The maximum gap near the Fermi level, change in volume per atom and distance to the site's neighbours of cadmium-doped crystals

For 10 cadmium-doped crystals, the maximum gap near the Fermi level, change in volume per atom and distance to the site's neighbours were calculated with LDA using VASP 6.6.1, and the results are gathered in the following table.

| crystal | crystal structure | defect | max. gap near the Fermi level (eV) | change in volume (%) | mean distance to neighbours (Å) |
|---|---|---|---|---|---|
| Al2GaP3 | P3m1 | Cd-doped, cell of 24 atoms | 1.2 | 1.52 | 2.4836 |
| AlN | wurtzite | Cd-doped, cell of 36 atoms | 3.7 | 2.51 | 2.1460 |
| YScAlN3 | P3m1 | Cd-doped, cell of 24 atoms | 0.7 | −1.09 | 2.3729 |
| Al4AsP3 | Amm2 | Cd-doped, −1.2% biaxial strain in the (001) plane, cell of 32 atoms | 1.1 | 1.12 | 2.5073 |
| GaIn2AsP2 | P3m1 | Cd-doped, cell of 24 atoms | 0.3 | 1.50 | 2.5565 |
| AlCuO2 | R-3m | Cd-doped, cell of 28 atoms | 1.2 | 2.65 | 2.1178 |
| ScAlO3 | R3c | Cd-doped, cell of 40 atoms | 4.2 | 4.51 | 2.1666 |
| NaNbO3 | R3c | Cd-doped, cell of 40 atoms | 2.3 | −0.15 | 2.4197 |
| Al2AsP | P3m1 | Cd-doped, cell of 36 atoms | 0.8 | 0.82 | 2.5552 |
| CaLi6Cl8 | Fm-3m | Cd-doped, cell of 30 atoms | 3.6 | 4.99 | 2.7712 |

There is a general tendency for the change in volume per atom to increase along with the maximum gap near the Fermi level: a larger maximum gap near the Fermi level usually goes together with a larger change in volume per atom. Cd-doped NaNbO3 runs against this tendency: its maximum gap near the Fermi level of 2.3 eV is larger than that of Cd-doped GaIn2AsP2 (0.3 eV), yet its change in volume per atom, −0.15 %, is smaller than the 1.50 % found for Cd-doped GaIn2AsP2. Of all the crystals listed, Cd-doped ScAlO3 shows the largest maximum gap near the Fermi level (4.2 eV), while the smallest maximum gap near the Fermi level belongs to Cd-doped GaIn2AsP2 (0.3 eV).